The following table gives calculated distance to the site's neighbours and change in volume per atom for 16 point defects in crystals that contain gallium. The calculations used CHGNet 0.3.0 and were carried out with the chgnet package.

| crystal | crystal structure | defect | mean distance to neighbours (Å) | change in volume (%) |
|---|---|---|---|---|
| Al2GaIn2P5 | Cm | Pb-doped, cell of 30 atoms | 2.6996 | 1.23 |
| AlGaIn2O6 | R3 | Sn-doped, cell of 40 atoms | 2.1002 | 1.79 |
| GaInCu2Te4 | I-4 | Ge-doped, cell of 32 atoms | 2.7321 | 0.27 |
| GaInAs2 | P-4m2 | Cd-doped, cell of 32 atoms | 2.6707 | 0.96 |
| GaIn3As4 | R3m | 8.33% Zn | 2.4908 | -1.77 |
| GaP | zinc blende | 3.7% Se | 2.5363 | 0.55 |
| Ga3AlAs4 | Amm2 | 16.7% Ge | 2.5080 | 0.32 |
| Al3Ga2InSb6 | P3m1 | Cd-doped, cell of 36 atoms | 2.8203 | 0.61 |
| LiGa4Ru | P4/mmm | Mn-doped, cell of 24 atoms | 2.5701 | -0.77 |
| Ga2In3As2P3 | Cm | S-doped, cell of 30 atoms | 2.6029 | 0.49 |
| AlGaPN | P3m1 | 25% Pb | 2.3328 | 6.08 |
| Ga3AsP2 | Cm | S-doped, cell of 36 atoms | 2.4717 | -0.44 |
| GaInO3 | R32 | 8.33% N | 2.0827 | 0.55 |
| InGaZnO4 | R3m | Hg-doped, cell of 28 atoms | 2.1948 | 3.77 |
| GaIn3O6 | R3 | Si-doped, cell of 40 atoms | 1.8539 | -1.12 |
| Ga3As2P | P3m1 | 5.56% Bi, +0.5% biaxial strain in the (0001) plane | 2.7066 | 1.17 |

No systematic connection between the change in volume per atom and the distance to the site's neighbours is apparent in these data.